The table below lists the gap between filled and empty levels and maximum atomic spin moment of 8 point defects in crystals that contain fluorine, all calculated with PBEsol in GPAW.

<table>
<tr><th>crystal</th><th>crystal structure</th><th>defect</th><th>gap between filled and empty levels (eV)</th><th>max. spin moment of an atom (μB)</th></tr>
<tr><td>Y2PF3</td><td>Cmmm</td><td>Si-doped, cell of 24 atoms</td><td>0.539</td><td>0.20</td></tr>
<tr><td>SrCaF4</td><td>R-3m</td><td>In-doped, −1.5% biaxial strain in the (0001) plane, cell of 24 atoms</td><td>0.102</td><td>0.34</td></tr>
<tr><td>Mg3NiF8</td><td>P2/m</td><td>F vacancy (site 1 of 4), cell of 23 atoms</td><td>0.000</td><td>1.41</td></tr>
<tr><td>K2GeF6</td><td>P-3m1</td><td>F interstitial, cell of 28 atoms</td><td>1.484</td><td>0.48</td></tr>
<tr><td>CsKH2F4</td><td>I422</td><td>Cs vacancy, +1.6% biaxial strain in the (001) plane, cell of 31 atoms</td><td>0.000</td><td>0.06</td></tr>
<tr><td>CsCaF3</td><td>cubic perovskite</td><td>Bi-doped, cell of 35 atoms</td><td>0.374</td><td>0.28</td></tr>
<tr><td>Mg3ZnF8</td><td>Immm</td><td>F vacancy (site 2 of 3), cell of 35 atoms</td><td>0.514</td><td>0.27</td></tr>
<tr><td>RbF</td><td>rock salt</td><td>Rb vacancy, cell of 31 atoms</td><td>0.000</td><td>0.07</td></tr>
</table>

No clear tendency linked the gap between filled and empty levels to the maximum atomic spin moment among these crystals.